Calculated mean nearest-neighbour distance and density (method MACE-MPA-0, code MACE) are tabulated for 16 crystals with the cubic perovskite structure that contain oxygen. No calculation is involved in the mean atomic mass. It is fixed by the formula.

```
crystal  mean nearest-neighbour distance (Å)  density (g/cm³)  mean atomic mass (u)
LuAlO3                                1.9797              8.5                  50.0
GdAlO3                                2.0213              7.4                  46.4
BaNbO3                                2.2474              6.5                  55.6
NdCoO3                                2.0793              7.4                  50.2
CaGeO3                                2.0503              4.9                  32.1
RuPbO3                                2.1679              9.2                  71.3
BaTaO3                                2.2383              8.6                  73.3
AlGaO3                                2.0095              4.7                  28.9
RbNbO3                                2.2208              5.4                  45.3
CdPbO3                                2.2711              8.3                  73.5
NdRuO3                                2.1477              7.8                  58.7
YAlO3                                 2.0095              5.3                  32.8
BaVO3                                 2.1700              6.1                  47.3
RbAsO3                                2.1264              5.7                  41.7
SrGeO3                                2.0865              6.0                  41.6
BaGeO3                                2.1538              6.8                  51.6
```

Where the mean atomic mass is higher, the mean nearest-neighbour distance is usually larger too. LuAlO3 has a higher mean atomic mass than SrGeO3, 50.0 u against 41.6 u, but a smaller mean nearest-neighbour distance, 1.9797 Å against 2.0865 Å. This runs against the trend. The largest mean nearest-neighbour distance belongs to CdPbO3 and the smallest mean nearest-neighbour distance to LuAlO3.